**Computed mean nearest-neighbour distance and band gap for crystals of space group P2_1/m**

Table 1 lists the mean nearest-neighbour distance and band gap of 12 crystals of space group P2_1/m, calculated at the AM05 level with SIESTA. Only the mean atomic mass is derived from the formula, not from the calculations.

```
crystal    mean nearest-neighbour distance (Å)  mean atomic mass (u)  band gap (eV)
GeSn2N4                                   1.94                    52          0.313
CoPtSiGe                                  2.35                    89          0.000
Zr2TaNbN4                                 2.21                    64          0.000
Pt2SiGe                                   2.45                   123          0.000
KClO3                                     1.78                    25          5.176
NiPtSiGe                                  2.36                    89          0.000
CsPH2O4                                   1.48                    29          5.416
PdPtSiGe                                  2.46                   101          0.000
KBrO3                                     1.92                    33          4.017
NiCu2Sn                                   2.55                    76          0.000
KIO3                                      2.07                    43          2.766
RbPH2O4                                   1.45                    23          5.312
```

Across the table, band gap and mean nearest-neighbour distance broadly move in opposite directions. For CsPH2O4 and RbPH2O4, the trend does not hold: the band gap is 5.416 eV for CsPH2O4 and 5.312 eV for RbPH2O4, whereas the mean nearest-neighbour distance is 1.48 Å and 1.45 Å, respectively, so the mean nearest-neighbour distance of CsPH2O4 is larger. Of all entries, NiCu2Sn has the largest mean nearest-neighbour distance (2.55 Å) and RbPH2O4 the smallest (1.45 Å).

Whether each of these crystals can actually be made is not established by such calculations. Some are known only on paper.